Below are 11 point defects in crystals that contain sodium. For each, the table gives gap between filled and empty levels and maximum atomic spin moment as calculated with LDA in CP2K. The calculations use structures relaxed beforehand with r2SCAN.

| crystal | crystal structure | defect | gap between filled and empty levels (eV) | max. spin moment of an atom (μB) |
|---|---|---|---|---|
| K2NaAlF6 | Fm-3m | K vacancy, cell of 39 atoms | 0.000 | 0.044 |
| NaBiF4 | R-3m | Zn-doped, cell of 24 atoms | 0.000 | 0.068 |
| Na2Sb4O11 | R-3c | Na vacancy, cell of 33 atoms | 0.000 | 0.144 |
| NaSbO2 | C2/c | Sb vacancy, cell of 31 atoms | 0.000 | 0.145 |
| Na4SeSO8 | F222 | Na interstitial, cell of 29 atoms | 0.561 | 0.290 |
| Na4HgP2 | R-3m | P interstitial, cell of 29 atoms | 0.135 | 0.396 |
| NaCl | rock salt | Cl interstitial, cell of 33 atoms | 0.668 | 0.449 |
| Na3BiO4 | P2/c | Na vacancy (site 3 of 3), cell of 31 atoms | 0.101 | 0.514 |
| NaNO2 | Imm2 | O vacancy, cell of 31 atoms | 0.414 | 1.353 |
| NaCrO2 | R-3m | Cr vacancy, cell of 27 atoms | 0.322 | 2.619 |
| Na4FeO4 | P-1 | 12.5% Mg | 0.179 | 3.876 |

Maximum atomic spin moment and gap between filled and empty levels tend to rise together. Where the maximum atomic spin moment is larger, the gap between filled and empty levels is mostly larger. An example that breaks the trend is Na4FeO4 with 12.5% Mg, whose maximum atomic spin moment of 3.876 μB is larger than the 0.449 μB of the Cl interstitial in NaCl, but whose gap between filled and empty levels of 0.179 eV is smaller than the 0.668 eV of the Cl interstitial in NaCl.